Calculated work function and density of states near the Fermi level of films that contain nitrogen

Calculations with r2SCAN+SOC in the unnamed code gave the work function and density of states near the Fermi level shown here for 17 films that contain nitrogen. All structures had been relaxed with PBEsol before these calculations.

| crystal | crystal structure | film | work function (eV) | DOS within 0.2 eV of the Fermi level (states/eV per atom) |
|---|---|---|---|---|
| Zr3C2N(10-10) | P6_322 | 4.9 Å | 3.2 | 0.53 |
| HfTi2N3(10-10) | P-3m1 | 7.9 Å | 4.1 | 0.42 |
| Zr2HfN3(10-10) | P-3m1 | 11.1 Å | 3.8 | 0.33 |
| Zr2CN(110) | P4/mmm | 9.2 Å | 2.9 | 0.18 |
| Nb4CN2(100) | I-4m2 | 6.6 Å | 3.3 | 0.48 |
| TaNbN2(11-20) | P-6m2 | 5.9 Å | 3.9 | 0.52 |
| Ta2CN(100) | Imm2 | 7.4 Å | 4.5 | 0.51 |
| HfTi2NbN4(010) | C2/m | 4.6 Å | 3.3 | 0.62 |
| HfTiN(010) | Cmmm | 15.0 Å | 3.6 | 0.69 |
| HfTiCN(11-20) | R3m | 7.8 Å | 3.2 | 0.27 |
| TaNbN(11-20) | P3m1 | 4.6 Å | 3.5 | 0.64 |
| Zr3Hf2N5(100) | C2/m | 13.9 Å | 3.9 | 0.29 |
| ZrTiN(100) | Cmmm | 3.5 Å | 3.8 | 0.77 |
| NbVN2(110) | Cmc2_1 | 7.9 Å | 2.8 | 0.57 |
| Hf2CN(10-10) | P-3m1 | 8.2 Å | 3.5 | 0.53 |
| TiMoN2(10-10) | P-3m1 | 7.4 Å | 4.2 | 0.57 |
| Zr2NbC2N(10-10) | P-3m1 | 8.4 Å | 3.7 | 0.44 |

The work function is largest for Ta2CN(100) (4.5 eV) and smallest for NbVN2(110) (2.8 eV). No clear relation between density of states near the Fermi level and work function is seen in this table. Zr3C2N(10-10) and TaNbN2(11-20) have nearly the same density of states near the Fermi level (0.53 states/eV per atom and 0.52 states/eV per atom), but their work function differs clearly: 3.2 eV and 3.9 eV. For the 3 entries that contain tantalum, the mean work function is 4.0 eV, compared with 3.5 eV for all other entries.